# Table of shear modulus, Poisson's ratio, mean nearest-neighbour distance and formation energy for crystals of space group Imm2

Calculated values of the shear modulus, Poisson's ratio, mean nearest-neighbour distance and formation energy follow for 16 crystals of space group Imm2. The method is PBE, and the program is GPAW.

```
crystal     shear modulus (GPa)  Poisson's ratio  mean nearest-neighbour distance (Å)  formation energy (eV/atom)
Al3As2P                    41.9           0.2568                                2.421                      -0.532
In2BAsP2                   43.3           0.2520                                2.210                      -0.087
SiC                       131.2           0.2106                                1.782                       0.356
Al3AsP2                    44.4           0.2592                                2.400                      -0.582
Cd2HgTe3                   13.4           0.3320                                2.859                      -0.373
AlGaInSb3                  25.0           0.2553                                2.725                      -0.148
ZnHg2Te3                   15.6           0.3171                                2.741                      -0.282
Mg6SiGeSn                  38.2           0.1875                                2.787                      -0.193
Si2Sn                      43.9           0.2250                                2.455                       0.122
TaNbP2                    112.8           0.2603                                2.537                      -0.998
In3SbAsP                   24.4           0.2741                                2.674                      -0.181
In3AsP2                    29.6           0.2778                                2.590                      -0.252
AlGa2Sb2As                 31.5           0.2461                                2.603                      -0.226
B3P2N                     183.4           0.1465                                1.726                      -0.348
Si3Ge2Sn                   46.5           0.2201                                2.462                       0.084
BeCd2Se2S                  23.0           0.3180                                2.349                      -0.657
```

A higher Poisson's ratio generally goes with a lower shear modulus. An exception: TaNbP2, with a higher Poisson's ratio than Mg6SiGeSn (0.2603 against 0.1875), has a shear modulus of 112.8 GPa, which is higher than the 38.2 GPa of Mg6SiGeSn. In the table, B3P2N has the highest shear modulus, at 183.4 GPa, and Cd2HgTe3 has the lowest shear modulus, at 13.4 GPa.